**Band gap, ionisation energy and electron affinity in a set of films with (11-20) faces**

The band gap, ionisation energy and electron affinity tabulated here were calculated for 15 films with (11-20) faces. The calculations used HSE06 and were run in VASP. Prior to these calculations, all structures had been relaxed using r2SCAN.

```
crystal            crystal structure    film  band gap (eV)  ionisation energy (eV)  electron affinity (eV)
Sr2Au2AsP(11-20)               P-6m2   4.4 Å            1.3                     3.9                    2.61
InBiTe2(11-20)                  R-3m   9.0 Å            0.6                     4.3                    3.76
AlTlAsP(11-20)                  P3m1  12.3 Å            1.1                     5.1                    4.04
Al3Ga2Sb4P(11-20)                R3m   8.5 Å            1.4                     5.2                    3.86
Al2GaSb3(11-20)                 P3m1   4.3 Å            2.0                     5.5                    3.50
Al5SbAs3P(11-20)                 R3m   6.1 Å            0.8                     5.6                    4.81
Al4SbAsP2(11-20)                 R3m   8.1 Å            1.6                     5.6                    3.99
ScAl3N4(11-20)                  P3m1   8.0 Å            3.6                     5.6                    2.05
MgZnCd3Te5(11-20)                R3m   6.8 Å            2.5                     5.9                    3.39
Cd4Te2SeS(11-20)                 R3m  11.0 Å            2.0                     5.9                    3.94
CdHgTeS(11-20)                  P3m1   6.6 Å            2.2                     6.1                    3.94
ZnHgSeS(11-20)                   R3m   8.1 Å            2.1                     6.2                    4.13
Zn2BeSe2S(11-20)                P3m1   9.5 Å            3.3                     6.4                    3.07
NaYbS2(11-20)                   R-3m   3.9 Å            4.0                     6.4                    2.35
Al2PN(11-20)                     R3m   3.5 Å            3.6                     6.5                    2.84
```

The band gap ranges from 0.6 eV for InBiTe2(11-20) up to 4.0 eV for NaYbS2(11-20). Taken as a whole, the table suggests that a higher ionisation energy usually accompanies a larger band gap.

An exception is ScAl3N4(11-20) compared with ZnHgSeS(11-20): although the band gap of ScAl3N4(11-20) is larger (3.6 eV against 2.1 eV), its ionisation energy is lower (5.6 eV against 6.2 eV). The comparison of Al3Ga2Sb4P(11-20) with Al5SbAs3P(11-20) gives a further counter-example. The band gap of Al3Ga2Sb4P(11-20) is larger (1.4 eV versus 0.8 eV), yet its ionisation energy is lower, at 5.2 eV as opposed to 5.6 eV. Splitting the table, the 4 entries that contain arsenic average 1.2 eV in band gap, compared with 2.5 eV for the others.